Computed distance to the site's neighbours, substitution energy and change in volume per atom of hafnium-doped crystals

The values in the table were obtained from SevenNet-l3i5 calculations in SevenNet 0.13.0 and cover the distance to the site's neighbours, substitution energy and change in volume per atom of 10 hafnium-doped crystals.

<table>
<tr><th>crystal</th><th>crystal structure</th><th>defect</th><th>mean distance to neighbours (Å)</th><th>substitution energy (eV)</th><th>change in volume (%)</th></tr>
<tr><td>NaFeAs</td><td>P4/nmm</td><td>Hf-doped, cell of 24 atoms</td><td>2.79</td><td>0.08</td><td>1.542</td></tr>
<tr><td>Cu</td><td>fcc</td><td>Hf-doped, cell of 27 atoms</td><td>2.63</td><td>0.28</td><td>3.220</td></tr>
<tr><td>TaNbN2</td><td>Imm2</td><td>Hf-doped, cell of 36 atoms</td><td>2.24</td><td>-0.81</td><td>0.423</td></tr>
<tr><td>Ta2WMoN4</td><td>P-6m2</td><td>Hf-doped, cell of 32 atoms</td><td>2.24</td><td>-3.14</td><td>0.121</td></tr>
<tr><td>ScTaB4</td><td>Pmmm</td><td>Hf-doped, cell of 24 atoms</td><td>2.49</td><td>-0.14</td><td>-0.009</td></tr>
<tr><td>InP</td><td>zinc blende</td><td>Hf-doped, cell of 32 atoms</td><td>2.51</td><td>-0.82</td><td>-0.077</td></tr>
<tr><td>TiNbSi4</td><td>F222</td><td>Hf-doped, cell of 36 atoms</td><td>2.89</td><td>0.08</td><td>0.930</td></tr>
<tr><td>W3MoSi8</td><td>P2/m</td><td>Hf-doped, cell of 24 atoms</td><td>2.70</td><td>-0.12</td><td>1.810</td></tr>
<tr><td>TiAl3</td><td>C2/m</td><td>Hf-doped, cell of 24 atoms</td><td>2.91</td><td>0.29</td><td>1.682</td></tr>
<tr><td>Sc9ZrIn2</td><td>P4/mmm</td><td>Hf-doped, cell of 24 atoms</td><td>3.22</td><td>0.02</td><td>-0.106</td></tr>
</table>

Averaged over the 3 crystals that contain tantalum, the distance to the site's neighbours was 2.32 Å. For the other crystals, the mean was 2.81 Å. The substitution energy and the distance to the site's neighbours mostly rose together: crystals with a higher substitution energy generally showed a larger distance to the site's neighbours. The tendency did not hold for Hf-doped Cu and Hf-doped Sc9ZrIn2. Although the substitution energy of Hf-doped Cu was higher (0.28 eV, compared with 0.02 eV), its distance to the site's neighbours came out smaller (2.63 Å, compared with 3.22 Å). We considered neutral defects only, and their energies assumed that atoms were exchanged with the pure elements.